The table below lists the net spin moment per atom and volume per atom of 10 crystals of space group P4/mmm that contain copper, which I calculated with PBEsol in the unnamed plane-wave code. Unlike the calculated columns, the mean atomic mass needs nothing beyond the formula.

```
crystal,mean atomic mass (u),net moment per atom (μB),volume per atom (Å³)
CrCuTe2,93,0.9,20.783
CoCu4Ru,69,0.5,13.712
Ti4NiCu5,57,0.3,13.352
Cu2PtRh,106,0.3,12.878
CoNiCu4Ag2,73,0.2,12.465
In2CoCu,88,0.2,15.447
TiAlCu2,50,0.2,13.357
Mg14MnCuO16,22,0.1,9.420
Al2CoCu,44,0.1,12.058
FeCu3,62,0.0,11.466
```

I find the largest volume per atom for CrCuTe2, 20.783 Å³, and the smallest volume per atom for Mg14MnCuO16, 9.420 Å³. I see a tendency for the net spin moment per atom to follow the volume per atom: where the volume per atom is larger, the net spin moment per atom is mostly larger too. One exception is In2CoCu: its volume per atom is larger than that of Ti4NiCu5 (15.447 Å³ against 13.352 Å³), yet its net spin moment per atom is smaller (0.2 μB against 0.3 μB).